## Effective electron mass, minimum optical phonon frequency and mean nearest-neighbour distance in crystals that contain bismuth

Below you find the effective electron mass, minimum optical phonon frequency and mean nearest-neighbour distance of 12 crystals that contain bismuth. None of these values were measured. They were calculated with PBE in the unnamed plane-wave code.

```json
[
  {"crystal": "AlFe2BiO6", "structure": "R3", "electron mass (mₑ)": 1.73, "min. optical phonon at Γ (cm⁻¹)": 109.5, "mean nearest-neighbour distance (Å)": 1.981},
  {"crystal": "Ca2NbBiO6", "structure": "Amm2", "electron mass (mₑ)": 0.94, "min. optical phonon at Γ (cm⁻¹)": 64.0, "mean nearest-neighbour distance (Å)": 2.015},
  {"crystal": "ScAlGaBiO6", "structure": "R3", "electron mass (mₑ)": 0.81, "min. optical phonon at Γ (cm⁻¹)": 125.7, "mean nearest-neighbour distance (Å)": 1.997},
  {"crystal": "Li2NbBiO6", "structure": "R-3", "electron mass (mₑ)": 0.74, "min. optical phonon at Γ (cm⁻¹)": 112.7, "mean nearest-neighbour distance (Å)": 1.987},
  {"crystal": "TaPb2BiO6", "structure": "Amm2", "electron mass (mₑ)": 0.61, "min. optical phonon at Γ (cm⁻¹)": 37.6, "mean nearest-neighbour distance (Å)": 2.072},
  {"crystal": "LiBiO3", "structure": "R-3c", "electron mass (mₑ)": 0.54, "min. optical phonon at Γ (cm⁻¹)": -154.6, "mean nearest-neighbour distance (Å)": 1.967},
  {"crystal": "LaSc2BiO6", "structure": "P-3m1", "electron mass (mₑ)": 0.53, "min. optical phonon at Γ (cm⁻¹)": 31.6, "mean nearest-neighbour distance (Å)": 2.143},
  {"crystal": "Na3BiO4", "structure": "I-42m", "electron mass (mₑ)": 0.52, "min. optical phonon at Γ (cm⁻¹)": 135.3, "mean nearest-neighbour distance (Å)": 2.145},
  {"crystal": "NaBiO2", "structure": "C2/m", "electron mass (mₑ)": 0.51, "min. optical phonon at Γ (cm⁻¹)": -58.1, "mean nearest-neighbour distance (Å)": 2.197},
  {"crystal": "AgBiO2", "structure": "C2/c", "electron mass (mₑ)": 0.48, "min. optical phonon at Γ (cm⁻¹)": 26.0, "mean nearest-neighbour distance (Å)": 2.240},
  {"crystal": "SrBiSbO6", "structure": "P312", "electron mass (mₑ)": 0.44, "min. optical phonon at Γ (cm⁻¹)": 104.5, "mean nearest-neighbour distance (Å)": 2.102},
  {"crystal": "BaLiBiTeO6", "structure": "F-43m", "electron mass (mₑ)": 0.31, "min. optical phonon at Γ (cm⁻¹)": -230.8, "mean nearest-neighbour distance (Å)": 2.138}
]
```

Now compare the mean nearest-neighbour distance with the effective electron mass. Crystals with a larger mean nearest-neighbour distance mostly have a smaller effective electron mass. This is a tendency, not a strict rule. Here is one exception. The mean nearest-neighbour distance of Ca2NbBiO6 is 2.015 Å, and that of LiBiO3 is 1.967 Å. So Ca2NbBiO6 has the larger mean nearest-neighbour distance. But the effective electron mass of Ca2NbBiO6 is larger: 0.94 mₑ, compared with 0.54 mₑ for LiBiO3. Likewise, Na3BiO4 and SrBiSbO6 do not fit the tendency. The mean nearest-neighbour distance of Na3BiO4, 2.145 Å, is larger than the 2.102 Å of SrBiSbO6. Even so, Na3BiO4 has the larger effective electron mass. Its value is 0.52 mₑ, while SrBiSbO6 has 0.44 mₑ. Look at AlFe2BiO6 and Li2NbBiO6. They nearly share the same mean nearest-neighbour distance: 1.981 Å against 1.987 Å. But the effective electron mass of AlFe2BiO6 is 1.73 mₑ, while that of Li2NbBiO6 is 0.74 mₑ. Check the table for negative phonon frequencies first. A negative number marks an imaginary frequency. If the table has one, the structure is not stable as it stands.